# Shear modulus, Debye temperature, density of states near the Fermi level and longitudinal speed of sound for a set of crystals that contain vanadium

Below are 6 crystals that contain vanadium. Their shear modulus, Debye temperature, density of states near the Fermi level and longitudinal speed of sound were calculated using LDA as implemented in CP2K 2026.2.

\begin{tabular}{lrrrrr}
\hline
crystal & structure & shear modulus (GPa) & elastic Debye temperature (K) & DOS within 0.2 eV of the Fermi level (states/eV per atom) & longitudinal speed of sound (km/s) \\
\hline
VC & rock salt & 243.63 & 1017 & 0.53 & 10.51 \\
TiVCN & P4/mmm & 223.98 & 986 & 0.51 & 10.36 \\
VSi2 & P6\_222 & 164.50 & 828 & 0.57 & 9.21 \\
VSi2 & P6\_422 & 164.47 & 828 & 0.57 & 9.21 \\
VB & rock salt & 164.06 & 857 & 0.26 & 9.35 \\
VCo2Si2 & I4/mmm & 84.48 & 535 & 0.69 & 7.16 \\
\hline
\end{tabular}

On the whole, the density of states near the Fermi level is lower where the Debye temperature is higher. One exception is VC, whose Debye temperature of 1017 K is higher than the 857 K of VB, whilst its density of states near the Fermi level, 0.53 states/eV per atom, is higher than 0.26 states/eV per atom.